Mean nearest-neighbour distance and density of crystals of space group P-4m2

The table below lists the mean nearest-neighbour distance and density of 7 crystals of space group P-4m2, calculated with PBEsol in VASP 6.6.1. Unlike the other columns, the mean atomic mass followed directly from the formula.

```
crystal	mean nearest-neighbour distance (Å)	mean atomic mass (u)	density (g/cm³)
FePd3Pt4	2.70	144.43	16.590
MnCo4Ni3	2.43	58.34	9.135
Nb2CuAuSi4	2.57	69.83	7.960
MgHgO2	2.05	64.22	7.364
In4As3P	2.61	89.38	5.391
InAgS2	2.49	71.70	5.002
VSi5C6	1.89	21.95	3.464
```

As a tendency, a higher mean atomic mass went with a larger mean nearest-neighbour distance in this table. An exception to this was found in MgHgO2 compared with MnCo4Ni3: 64.22 u against 58.34 u for the mean atomic mass, which is higher for MgHgO2, but 2.05 Å against 2.43 Å for the mean nearest-neighbour distance, which is smaller for MgHgO2. The largest mean nearest-neighbour distance in the table was found for FePd3Pt4, at 2.70 Å. The smallest mean nearest-neighbour distance was that of VSi5C6, at 1.89 Å.